The table lists the volume per atom and density of 8 crystals of space group P6_3/mmc, calculated with RPBE+D4 in VASP. Mean atomic masses are taken from the formulas, not from the calculations.

```json
[
  {"crystal": "Mg", "volume per atom (Å³)": 23.26, "density (g/cm³)": 1.74, "mean atomic mass (u)": 24},
  {"crystal": "BN", "volume per atom (Å³)": 8.34, "density (g/cm³)": 2.47, "mean atomic mass (u)": 12},
  {"crystal": "C", "volume per atom (Å³)": 5.59, "density (g/cm³)": 3.57, "mean atomic mass (u)": 12},
  {"crystal": "MoS2", "volume per atom (Å³)": 16.68, "density (g/cm³)": 5.31, "mean atomic mass (u)": 53},
  {"crystal": "MoSe2", "volume per atom (Å³)": 19.22, "density (g/cm³)": 7.31, "mean atomic mass (u)": 85},
  {"crystal": "WS2", "volume per atom (Å³)": 16.73, "density (g/cm³)": 8.20, "mean atomic mass (u)": 83},
  {"crystal": "MoTe2", "volume per atom (Å³)": 23.48, "density (g/cm³)": 8.28, "mean atomic mass (u)": 117},
  {"crystal": "Re", "volume per atom (Å³)": 14.58, "density (g/cm³)": 21.21, "mean atomic mass (u)": 186}
]
```

No crystal in the table exceeds the density of Re, 21.21 g/cm³, and none falls below that of Mg, 1.74 g/cm³. Most crystals with a higher density also have a higher mean atomic mass, with some exceptions.

C and Mg go against this. C has the higher density (3.57 g/cm³ against 1.74 g/cm³), yet its mean atomic mass, 12 u, is lower than that of Mg, 24 u. The lower density of Mg comes from the room its atoms take up. Each occupies 23.26 Å³ on average, against 5.59 Å³ in C. This more than offsets the heavier atoms of Mg, because density is mean atomic mass over volume per atom. Going down the group in the series MoS2 5.31 g/cm³, MoSe2 7.31 g/cm³, MoTe2 8.28 g/cm³, the density rises at each step.